Using Quantum ESPRESSO 7.5 with PBEsol, we computed the formation energy and density of states near the Fermi level of 20 crystals of space group R-3, and the table reports the results. The mean atomic mass in the table is not a result of the calculations but follows directly from the formula.

| crystal | formation energy (eV/atom) | mean atomic mass (u) | DOS within 0.2 eV of the Fermi level (states/eV per atom) |
|---|---|---|---|
| LiPtF6 | −1.72 | 39.5 | 0.97 |
| LiIrF6 | −1.89 | 39.1 | 0.80 |
| La2PtSiO6 | −2.47 | 59.7 | 0.77 |
| GaNiO3 | −1.29 | 35.3 | 0.72 |
| La2CrNiO6 | −2.56 | 48.5 | 0.58 |
| VAlO3 | −2.67 | 25.2 | 0.55 |
| Li2MoGeSe6 | −0.39 | 65.6 | 0.52 |
| CaLa2BiO6 | −2.59 | 62.3 | 0.50 |
| Li2NbOsO6 | −1.99 | 39.3 | 0.46 |
| La2PtGeO6 | −2.19 | 64.2 | 0.45 |
| VMnB2O6 | −2.23 | 22.3 | 0.44 |
| AlRuBi2O6 | −1.54 | 64.2 | 0.44 |
| La2PtSnO6 | −2.13 | 68.8 | 0.43 |
| Na2NbOsO6 | −1.96 | 42.5 | 0.41 |
| NbAg2OsO6 | −1.28 | 59.5 | 0.41 |
| La2CdMoO6 | −2.50 | 58.2 | 0.39 |
| TiCrO3 | −2.49 | 29.6 | 0.37 |
| Y2AlNiO6 | −2.78 | 35.9 | 0.34 |
| Li2MoGeS6 | −0.51 | 37.5 | 0.27 |
| MgGeSe3 | −0.52 | 66.8 | 0.11 |

Within this table, the mean atomic mass and the density of states near the Fermi level show no clear relation. The mean atomic mass hardly distinguishes La2PtSiO6 from NbAg2OsO6, with 59.7 u and 59.5 u. Their densities of states near the Fermi level, however, are 0.77 states/eV per atom and 0.41 states/eV per atom.

In the series La2PtSiO6 0.77 states/eV per atom, La2PtGeO6 0.45 states/eV per atom, La2PtSnO6 0.43 states/eV per atom, only one element changes, moving down a group of the periodic table, and the density of states near the Fermi level falls at each step. The values of the density of states near the Fermi level span a range between MgGeSe3, at 0.11 states/eV per atom, and LiPtF6, at 0.97 states/eV per atom. Whether each of these crystals can actually be made is not shown by such calculations. Some of them are known only on paper.